We calculated the formation energy, density and volume per atom of 10 crystals of space group P-43m. The method was r2SCAN+rVV10, and the program was the unnamed code. The results are in the table. We did not calculate the mean atomic mass. We read it off the chemical formula.

```
crystal      formation energy (eV/atom)  density (g/cm³)  volume per atom (Å³)  mean atomic mass (u)
Cu4SeO                            -0.18             5.67                 17.04                    58
Be4Te3O                           -0.67             5.14                 17.55                    54
ZrTi3Ni4Ge4                       -0.77             6.93                 15.18                    63
Zr3TiNi4Ge4                       -0.83             7.26                 16.14                    71
LuSc3Au4Sn4                       -0.87             9.62                 22.61                   131
Lu3ScAu4Sn4                       -0.89            10.88                 23.31                   153
Y4Ni3PtSb4                        -1.08             7.77                 21.61                   101
Be4Se3O                           -1.18             4.28                 14.01                    36
Y4NiPt3Sb4                        -1.26             8.98                 22.91                   124
Be4S3O                            -1.53             2.53                 12.17                    19
```

Ranking by density and ranking by mean atomic mass agreed without exception. Among the crystals that contain beryllium, 3 in all, the density averaged 3.98 g/cm³. The remaining crystals averaged 8.16 g/cm³.